**Results for crystals of space group Fm-3m that contain magnesium: mean nearest-neighbour distance and formation energy**

Here we collect mean nearest-neighbour distance and formation energy of 14 crystals of space group Fm-3m that contain magnesium, each value calculated with MACE-MPA-0 using MACE 0.3.16.

| crystal | mean nearest-neighbour distance (Å) | formation energy (eV/atom) |
|---|---|---|
| LaMg3 | 3.2308 | −0.13 |
| CaMg3 | 3.2235 | −0.05 |
| YMg3 | 3.1701 | −0.08 |
| Mg7Ti | 3.1416 | 0.10 |
| Mg7Ta | 3.0989 | 0.20 |
| Mg2Sc6C | 2.4867 | −0.19 |
| Mg2Sc6N | 2.4570 | −0.44 |
| Mg2ZrHfO6 | 2.2060 | −2.66 |
| MgPb2TeO6 | 2.1450 | −1.61 |
| Sr2MgTeO6 | 2.1309 | −2.47 |
| Sr2MgIrO6 | 2.1302 | −2.21 |
| MgIrPb2O6 | 2.1295 | −1.39 |
| Sr2MgReO6 | 2.1257 | −2.61 |
| Ca2MgOsO6 | 2.1017 | −2.29 |

The mean nearest-neighbour distance spans from 2.1017 Å for Ca2MgOsO6 to 3.2308 Å for LaMg3. We see a general tendency for a larger mean nearest-neighbour distance to go with a higher formation energy.

Compare LaMg3 with Mg7Ta: the mean nearest-neighbour distance of LaMg3 is larger (3.2308 Å against 3.0989 Å), and still its formation energy is lower, at −0.13 eV/atom against 0.20 eV/atom. Likewise, the comparison of Mg2ZrHfO6 with MgIrPb2O6 runs against the tendency. Mg2ZrHfO6 has the larger mean nearest-neighbour distance, 2.2060 Å compared with 2.1295 Å, but its formation energy of −2.66 eV/atom is lower than the −1.39 eV/atom we compute for MgIrPb2O6. MgIrPb2O6 and Sr2MgReO6 have nearly the same mean nearest-neighbour distance (2.1295 Å and 2.1257 Å), but their formation energy differs clearly: −1.39 eV/atom against −2.61 eV/atom.